**A survey of crystals that contain copper: computed maximum zone-centre phonon frequency without LO shift and formation energy**

The following table reports calculated values of the maximum zone-centre phonon frequency without LO shift and formation energy for 16 crystals that contain copper, obtained at the PBEsol level in the unnamed code. The mean atomic mass given in the table is not a calculated result but follows directly from the chemical formula. It should be kept in mind that such calculations cannot establish whether every one of these crystals can actually be made, and some are known only on paper.

| crystal | max. phonon at Γ, no LO shift (cm⁻¹) | formation energy (eV/atom) | mean atomic mass (u) |
|---|---|---|---|
| CuAgBr2 (R-3m) | 145 | −0.27 | 82.81 |
| LaInCu2 (Heusler) | 154 | −0.26 | 95.21 |
| In4Cu3 (I4/mmm) | 201 | 0.05 | 92.85 |
| Ta3Co2Cu (P4/mmm) | 217 | −0.05 | 120.71 |
| RbKCuBr4 (I-4m2) | 228 | −1.12 | 72.53 |
| InCu6Sn (Fm-3m) | 229 | 0.03 | 76.85 |
| Cu2AgAsSe4 (I-42m) | 232 | −0.09 | 78.22 |
| InCu7 (Fm-3m) | 264 | 0.04 | 69.96 |
| SrCuP (P6_3/mmc) | 275 | −0.86 | 60.71 |
| TiCoCu2 (P4mm) | 294 | −0.12 | 58.47 |
| AlCu5Au2 (I4/mmm) | 297 | −0.11 | 92.33 |
| AlCu3 (Fm-3m) | 298 | −0.18 | 54.41 |
| Al2CuIr (Heusler) | 321 | −0.57 | 77.43 |
| Al3NiCuRh (Cmcm) | 392 | −0.48 | 51.02 |
| Cu2GeO3 (Imm2) | 666 | −0.87 | 41.29 |
| GaCuW2O8 (P2) | 851 | −1.89 | 52.41 |

In most of these crystals a higher maximum zone-centre phonon frequency without LO shift is matched by a lower mean atomic mass, although this holds as a tendency rather than a rule. One departure from the trend concerns AlCu5Au2 and RbKCuBr4. Although the maximum zone-centre phonon frequency without LO shift of AlCu5Au2 is higher, at 297 cm⁻¹ compared with 228 cm⁻¹, its mean atomic mass is higher, 92.33 u against 72.53 u. A further exception is found in Al2CuIr and SrCuP: Al2CuIr has the higher maximum zone-centre phonon frequency without LO shift (321 cm⁻¹ against 275 cm⁻¹), yet its mean atomic mass of 77.43 u is higher than the 60.71 u of SrCuP.